# Computed values of surface energy relative to the bulk and H2 and band gap for films with (11-20) faces

The following table gives calculated values for the surface energy relative to the bulk and H2 and band gap of 8 films with (11-20) faces. All values come from PBEsol calculations performed in VASP.

```
crystal          crystal structure              film  surface energy against bulk and H2 (J/m²)  band gap (eV)
GeSn(11-20)                   R-3m   6.5 Å, H-capped                                      0.287            0.8
SiGe3(11-20)                  P3m1  11.9 Å, H-capped                                      0.294            0.8
SiGeSn(11-20)                 P3m1   8.3 Å, H-capped                                      0.252            1.0
Ge(11-20)                      R-3   6.2 Å, H-capped                                      0.433            1.0
Si3Ge2Sn(11-20)               P3m1   8.1 Å, H-capped                                      0.182            1.1
SiGe(11-20)               wurtzite   7.8 Å, H-capped                                      0.253            1.6
Si3Ge(11-20)                   R3m   3.9 Å, H-capped                                      0.201            2.0
SnC(11-20)                wurtzite   3.6 Å, H-capped                                     -0.221            3.6
```

A larger band gap is usually accompanied by a lower surface energy relative to the bulk and H2 in this table. Not every pair follows the trend. Ge(11-20), whose band gap is larger than that of GeSn(11-20) (1.0 eV versus 0.8 eV), has a surface energy relative to the bulk and H2 of 0.433 J/m², which is higher than the 0.287 J/m² found for GeSn(11-20). For the 4 crystals that contain tin, the surface energy relative to the bulk and H2 averages 0.125 J/m². The other crystals have a mean value of 0.295 J/m². At the upper end of the range of surface energies relative to the bulk and H2 stands Ge(11-20) with 0.433 J/m², and at the lower end SnC(11-20) with -0.221 J/m².